### Calculated longitudinal speed of sound, density and transverse speed of sound for crystals of two elements

This table contains calculated values of the longitudinal speed of sound, density and transverse speed of sound for 8 crystals of two elements. The calculations were made with SevenNet-l3i5 in SevenNet.

| crystal | structure | longitudinal speed of sound (km/s) | density (g/cm³) | transverse speed of sound (km/s) |
|---|---|---|---|---|
| AuPt7 | Fm-3m | 3.81 | 20.3 | 1.57 |
| Ag3W | I4/mmm | 3.88 | 12.1 | 1.75 |
| MoN | wurtzite | 6.43 | 7.6 | 2.47 |
| CoCu | Cmmm | 5.67 | 9.0 | 2.68 |
| CoRh | Fd-3m | 5.08 | 10.7 | 2.78 |
| Fe2Ni5 | C2/m | 5.30 | 8.8 | 2.78 |
| Si5Sn | Cmc2_1 | 5.74 | 3.0 | 3.01 |
| MgS | rock salt | 7.05 | 2.6 | 4.05 |

Crystals with a higher transverse speed of sound tend to have a lower density. CoRh does not follow this tendency. Compared with MoN, it has the higher transverse speed of sound (2.78 km/s against 2.47 km/s), but the higher density (10.7 g/cm³ against 7.6 g/cm³). MgS has the highest transverse speed of sound of the table, 4.05 km/s, and AuPt7 the lowest, 1.57 km/s.